### Longitudinal speed of sound, lattice parameter b and Poisson's ratio across a set of crystals of space group P2_1

The following table summarises calculated longitudinal speed of sound, lattice parameter b and Poisson's ratio for 10 crystals of space group P2_1, obtained with MACE-MPA-0+D3(BJ) in MACE.

| crystal | longitudinal speed of sound (km/s) | b (Å) | Poisson's ratio |
|---|---|---|---|
| CaLiSiHO4 | 7.5 | 6.6254 | 0.24 |
| Hf2AsBrO2 | 4.4 | 5.7067 | 0.35 |
| Hf2AsClO2 | 4.6 | 5.6226 | 0.34 |
| Cd3Te3O10 | 3.8 | 5.4755 | 0.33 |
| Cd3S3O10 | 4.0 | 5.2415 | 0.36 |
| YNbO4 | 6.3 | 5.2260 | 0.28 |
| YAlGaN3 | 7.2 | 5.2124 | 0.32 |
| NiRuSi2 | 7.0 | 4.5865 | 0.32 |
| CoIrSi2 | 6.7 | 4.5551 | 0.33 |
| SiGeSn2O8 | 7.8 | 4.5550 | 0.27 |

Among all entries, the highest longitudinal speed of sound is found for SiGeSn2O8 and the lowest longitudinal speed of sound for Cd3Te3O10, with values of 7.8 km/s and 3.8 km/s respectively. The longitudinal speed of sound and the Poisson's ratio broadly move in opposite directions. Where the longitudinal speed of sound is higher, the Poisson's ratio is usually lower. A counterexample is provided by Hf2AsBrO2, whose longitudinal speed of sound of 4.4 km/s is higher than the 3.8 km/s of Cd3Te3O10, while its Poisson's ratio of 0.35 is higher than that of Cd3Te3O10, which is 0.33.